### Computed volume per atom and density for a set of crystals that contain sulfur

The following table gives 7 crystals that contain sulfur together with their volume per atom and density, as obtained from MACE-MPA-0 calculations run in MACE. The mean atomic mass was not obtained from the calculations but simply worked out from each formula.

| crystal | structure | volume per atom (Å³) | mean atomic mass (u) | density (g/cm³) |
|---|---|---|---|---|
| La3Y3TaNbS14 | P1 | 23.9 | 64 | 4.447 |
| Zn3Se2S | R3 | 22.6 | 64 | 4.729 |
| Zn4TeS3 | Cm | 22.4 | 61 | 4.490 |
| Sc2PbS4 | Pnma | 21.9 | 61 | 4.604 |
| La2AlGaS6 | P4/mmm | 20.8 | 57 | 4.530 |
| BeCu3S4 | P-43m | 17.2 | 41 | 3.966 |
| Na2Li2SO | R-3m | 16.9 | 18 | 1.766 |

The mean atomic mass follows the volume per atom fairly well here. In most pairs of crystals, the one with the larger volume per atom also has the higher mean atomic mass.